For 14 films with (010) faces that contain germanium, the table gives the work function, mean nearest-neighbour distance and surface energy as PBE calculations in GPAW 26.7.0 yield them.

| crystal | crystal structure | film | work function (eV) | mean nearest-neighbour distance (Å) | surface energy (J/m²) |
|---|---|---|---|---|---|
| NiPtGe2(010) | Pmc2_1 | 18.2 Å | 4.7 | 2.420 | 1.556 |
| Zr2SiGe(010) | P2_1/m | 5.8 Å | 3.7 | 2.598 | 1.626 |
| Pd2SiGe(010) | Pmc2_1 | 12.6 Å | 4.3 | 2.466 | 1.402 |
| NiGe(010) | Pnma | 7.0 Å | 4.6 | 2.348 | 1.425 |
| TiGe2(010) | Fddd | 8.7 Å | 4.4 | 2.610 | 1.262 |
| Si2Ge2SnC(010) | Imm2 | 3.9 Å | 4.4 | 2.304 | 0.693 |
| PtIrGe2(010) | Pmc2_1 | 6.3 Å | 4.7 | 2.440 | 1.636 |
| MoGeO4(010) | Cmmm | 10.1 Å | 5.1 | 1.905 | 0.799 |
| TiTaSiGe(010) | Cm | 3.6 Å | 4.0 | 2.576 | 1.695 |
| WMoSi2Ge2(010) | Cmmm | 4.0 Å | 4.5 | 2.564 | 1.737 |
| WMoSi3Ge(010) | Amm2 | 6.9 Å | 4.3 | 2.554 | 2.040 |
| Ba2Ge(010) | Pnma | 8.2 Å | 2.2 | 3.241 | 0.435 |
| TiTaGe2(010) | Amm2 | 6.1 Å | 3.8 | 2.627 | 1.589 |
| PtGe2(010) | Pnnm | 9.4 Å | 4.6 | 2.504 | 1.059 |

- Crystals with a larger work function tend to have a smaller mean nearest-neighbour distance.
- Compare PtIrGe2(010) with Si2Ge2SnC(010): the work function of PtIrGe2(010), 4.7 eV, exceeds that of Si2Ge2SnC(010), 4.4 eV, yet the mean nearest-neighbour distance of PtIrGe2(010), 2.440 Å, is larger than the 2.304 Å of Si2Ge2SnC(010).
- The work function ranges from 2.2 eV for Ba2Ge(010) to 5.1 eV for MoGeO4(010).